Computed density of states near the Fermi level, distance to the site's neighbours and change in volume per atom of point defects in crystals that contain vanadium

Below are 10 point defects in crystals that contain vanadium with their density of states near the Fermi level, distance to the site's neighbours and change in volume per atom. The values were calculated with r2SCAN, using the unnamed code.

```
crystal    crystal structure                      defect  DOS within 0.4 eV of the Fermi level (states/eV per atom)  mean distance to neighbours (Å)  change in volume (%)
V3Si                   Pm-3n                    16.7% Cr                                                       1.05                             2.69                  −2.4
V3Co                   Pm-3n  Nb-doped, cell of 32 atoms                                                       0.94                             2.73                   1.4
V3Ir                   Pm-3n                      25% Pt                                                       0.84                             2.68                   0.4
VC                 rock salt                    6.25% Ti                                                       0.52                             2.10                   0.8
Nb4V2C3                 C2/m                       25% W                                                       0.45                             2.12                   0.7
VB2                   P6/mmm  Ga-doped, cell of 24 atoms                                                       0.39                             1.93                   5.9
VO2                 P4_2/mnm   C-doped, cell of 24 atoms                                                       0.33                             1.93                   2.5
Ti2Ta2VC5               R-3m                      25% Pb                                                       0.29                             2.66                   5.7
VSiC2                   P3m1                      25% Bi                                                       0.24                             2.44                  14.4
NbVN2                   Pmm2  Ta-doped, cell of 32 atoms                                                       0.14                             2.16                   1.5
```

There is a tendency for the density of states near the Fermi level to be lower in crystals whose change in volume per atom is larger. Compare Ga-doped VB2 with Ta-doped NbVN2: change in volume per atom 5.9 % against 1.5 %, density of states near the Fermi level 0.39 states/eV per atom against 0.14 states/eV per atom. The change in volume per atom of Ga-doped VB2 is larger, and still its density of states near the Fermi level is higher. Likewise, the change in volume per atom of Nb-doped V3Co is larger than that of Nb4V2C3 with 25% W (1.4 % and 0.7 %), yet its density of states near the Fermi level is higher, with 0.94 states/eV per atom for Nb-doped V3Co and 0.45 states/eV per atom for Nb4V2C3 with 25% W. The density of states near the Fermi level ranges from 0.14 states/eV per atom for Ta-doped NbVN2 to 1.05 states/eV per atom for V3Si with 16.7% Cr.